Using the unnamed code with r2SCAN, the ionisation energy and mean nearest-neighbour distance were computed for 15 films that contain copper. The table below summarises the results.

| crystal | crystal structure | film | ionisation energy (eV) | mean nearest-neighbour distance (Å) |
|---|---|---|---|---|
| CuBiTeO(100) | P4/nmm | 10.0 Å | 3.942 | 2.36 |
| Cs2CuAuO2(010) | C2/m | 5.8 Å | 1.995 | 2.19 |
| CuAsS(100) | Pnma | 22.5 Å | 4.370 | 2.26 |
| LiCuBrCl(11-20) | P3m1 | 7.8 Å | 5.397 | 2.32 |
| LiCu4As3S4(001) | – | 11 Å, Li at the surface | 4.473 | 2.23 |
| CuCl(110) | zinc blende | 5.6 Å | 5.497 | 2.25 |
| SrCu2SiS4(100) | I-42m | 12.3 Å | 4.907 | 2.28 |
| GaCuO2(100) | Pna2_1 | 5.3 Å | 4.667 | 1.87 |
| Sr2ZnCu2S2O2(100) | I4/mmm | 7.9 Å | 4.172 | 2.23 |
| Cu2GeSe2S(100) | Cmc2_1 | 11.5 Å | 4.927 | 2.28 |
| CuScO2(11-20) | R-3m | 6.4 Å | 4.313 | 1.86 |
| SrCu2O3(100) | Cmmm | 7.8 Å | 4.313 | 1.98 |
| Al2CuAgTe4(100) | I-42m | 9.1 Å | 5.205 | 2.56 |
| SrCuAs(11-20) | P6_3/mmc | 6.3 Å | 3.815 | 2.59 |
| CuPbAsO4(001) | P-1 | 15.0 Å | 6.433 | 1.82 |

The highest ionisation energy in the table was that of CuPbAsO4(001) (6.433 eV), and the lowest was that of Cs2CuAuO2(010) (1.995 eV). No clear relation between the ionisation energy and the mean nearest-neighbour distance was apparent in this table.